## Distance to the site's neighbours and change in volume per atom of manganese-doped crystals

For 9 manganese-doped crystals, this entry gives distance to the site's neighbours and change in volume per atom as obtained from r2SCAN calculations in the unnamed code.

| crystal | crystal structure | defect | mean distance to neighbours (Å) | change in volume (%) |
|---|---|---|---|---|
| TiPt3 | Cu3Au type | Mn-doped, cell of 32 atoms | 2.7535 | -0.26 |
| WMo | C2/m | Mn-doped, cell of 24 atoms | 2.7393 | -0.61 |
| Cu3Sn | P6_3/mmc | Mn-doped, cell of 24 atoms | 2.7260 | 1.19 |
| TiRu | CsCl type | Mn-doped, cell of 32 atoms | 2.6169 | -0.56 |
| AlCo2Si2 | P-3m1 | Mn-doped, cell of 30 atoms | 2.4565 | 0.59 |
| RuSi | CsCl type | Mn-doped, cell of 32 atoms | 2.4493 | -1.00 |
| Hf3N4 | I-43d | Mn-doped, cell of 28 atoms | 2.3309 | -0.10 |
| Li2ScInO4 | I-4m2 | Mn-doped, cell of 32 atoms | 2.1644 | 2.50 |
| InN | wurtzite | Mn-doped, cell of 36 atoms | 1.9979 | -1.39 |

The change in volume per atom gives little guide to the distance to the site's neighbours here. Of the crystals listed, Mn-doped Li2ScInO4 has the largest change in volume per atom, 2.50 %, and Mn-doped InN the smallest, -1.39 %.